## Band gap and refractive index at 589 nm computed for crystals that contain cadmium

For 6 crystals that contain cadmium I have put together the band gap and refractive index at 589 nm below. None of these numbers are measured. They come from PBEsol calculations run in GPAW. The mean atomic mass is not a result of the calculations. It follows directly from the formula.

| crystal | structure | band gap (eV) | mean atomic mass (u) | refractive index at 589 nm |
|---|---|---|---|---|
| ZnCdW2Se8 | P2 | 0.0 | 98.1 | 2.4 |
| CdCu2GeSe4 | I-42m | 0.0 | 78.5 | 3.0 |
| NaCdF3 | cubic perovskite | 2.4 | 38.5 | 1.5 |
| CdSnSe | Cmme | 0.0 | 103.4 | 3.8 |
| CdWSe4 | Pnc2 | 0.0 | 102.0 | 2.5 |
| CdPbP2 | P-4m2 | 0.0 | 95.4 | 3.2 |

The refractive index at 589 nm is highest for CdSnSe (3.8) and lowest for NaCdF3 (1.5). The band gap and the refractive index at 589 nm mostly move in opposite directions here, with a larger band gap usually meaning a lower refractive index at 589 nm.